Gap between filled and empty levels and maximum atomic spin moment across point defects in crystals that contain boron

I ran PBE calculations in CP2K on 10 point defects in crystals that contain boron, and the table below collects their gap between filled and empty levels and maximum atomic spin moment. All calculations start from structures relaxed with PBEsol.

| crystal | crystal structure | defect | gap between filled and empty levels (eV) | max. spin moment of an atom (μB) |
|---|---|---|---|---|
| BAs | zinc blende | As vacancy, cell of 31 atoms | 0.0 | 0.25 |
| Sr2BBrN2 | R-3m | N vacancy, cell of 23 atoms | 0.0 | 0.27 |
| BC2N | Pmm2 | N-on-B antisite, cell of 32 atoms | 0.0 | 0.90 |
| Al2BP3 | I-4m2 | P interstitial, cell of 31 atoms | 0.1 | 0.60 |
| GaBO3 | R-3c | B vacancy, cell of 39 atoms | 0.2 | 0.88 |
| Al2BN3 | – | Al vacancy, sheet, cell of 23 atoms | 0.4 | 0.93 |
| Al2B3N5 | C2 | N vacancy (site 2 of 3), cell of 29 atoms | 0.4 | 0.44 |
| BaGaBH2O3 | P6_3/m | 25% Ge | 0.5 | 0.46 |
| K3Na3B2S6 | P-1 | B-on-S antisite (site 1 of 3), cell of 28 atoms | 0.7 | 0.52 |
| BN | – | Si-doped, sheet, cell of 32 atoms | 0.9 | 0.83 |

The largest maximum atomic spin moment in the table belongs to the Al vacancy in Al2BN3, at 0.93 μB, and the smallest to the As vacancy in BAs, at 0.25 μB. There is no evident trend connecting the maximum atomic spin moment with the gap between filled and empty levels in these data.